Below are surface energy and mean nearest-neighbour distance of 16 films that contain aluminium. All values were calculated with SevenNet-l3i5 in SevenNet.

| crystal | crystal structure | film | surface energy (J/m²) | mean nearest-neighbour distance (Å) |
|---|---|---|---|---|
| AlCuTe2(11-20) | R-3m | 4.0 Å | 0.018 | 2.49 |
| AlIn4Sb5(010) | Cm | 6.9 Å | 0.328 | 2.78 |
| AlGaSbP(11-20) | R3m | 4.1 Å | 0.411 | 2.40 |
| AlInSbAs(11-20) | R3m | 8.8 Å | 0.453 | 2.58 |
| SrAl2GaAs(11-20) | P3m1 | 6.4 Å | 0.502 | 2.66 |
| Al3SbAs2(100) | I-4m2 | 4.2 Å | 0.503 | 2.49 |
| Al2AsP(11-20) | P3m1 | 3.9 Å | 0.628 | 2.35 |
| Al5As3P2(11-20) | R3m | 4.0 Å | 0.630 | 2.38 |
| Sr2AlO4(100) | I4/mmm | 9.4 Å | 0.937 | 2.09 |
| Al4Co(10-11) | R-3m | 7.3 Å | 0.949 | 2.46 |
| TaAlO4(110) | I4_1md | 4.6 Å | 0.960 | 1.85 |
| AlInO3(010) | Cc | 12.3 Å | 1.171 | 1.82 |
| MnAlGe(100) | P4/nmm | 5.8 Å | 1.268 | 2.50 |
| Al2CuIr(110) | Cmme | 10.8 Å | 1.269 | 2.52 |
| Al3Ni(11-20) | R-3m | 4.3 Å | 1.298 | 2.50 |
| NbAlRu2(110) | Heusler | 4.4 Å | 2.396 | 2.54 |

Of all crystals here, AlIn4Sb5(010) has the largest mean nearest-neighbour distance and AlInO3(010) the smallest. Sorting by the surface energy leaves the mean nearest-neighbour distance without a clear pattern. A similar surface energy need not mean a similar mean nearest-neighbour distance. Al4Co(10-11) has 0.949 J/m² and 2.46 Å, TaAlO4(110) has 0.960 J/m² and 1.85 Å.